We calculated the effective electron mass and band gap of 6 crystals of space group R3 with PBE, running the calculations in SIESTA. The table gathers the results. The geometry of each crystal comes from an earlier relaxation with PBEsol, a separate method. Unlike the other values, the mean atomic mass is simply worked out from the formula of each crystal.

```
crystal     electron mass (mₑ)  band gap (eV)  mean atomic mass (u)
In3SbO6                  1.191           1.40                    56
In3BiO6                  0.828           1.80                    65
In3AsO6                  3.760           1.89                    52
Zr3Si3N8                 1.069           2.45                    34
LiMgAgC2O6               0.913           2.50                    24
Mg2SiGeO6                0.391           4.55                    25
```

For band gap, the table runs from 1.40 eV for In3SbO6 up to 4.55 eV for Mg2SiGeO6. There is a tendency here, though not a strict law. A higher mean atomic mass generally goes with a smaller band gap. Not every pair follows this rule. In3BiO6 has a higher mean atomic mass than In3SbO6 (65 u against 56 u), yet its band gap is larger: 1.80 eV against 1.40 eV. Going down a group for one element does not always move the band gap one way, as In3AsO6 1.89 eV, In3SbO6 1.40 eV, In3BiO6 1.80 eV shows. If we take only the crystals that contain indium, there are 3 of them, and their mean band gap is 1.70 eV. The remaining ones come to 3.17 eV.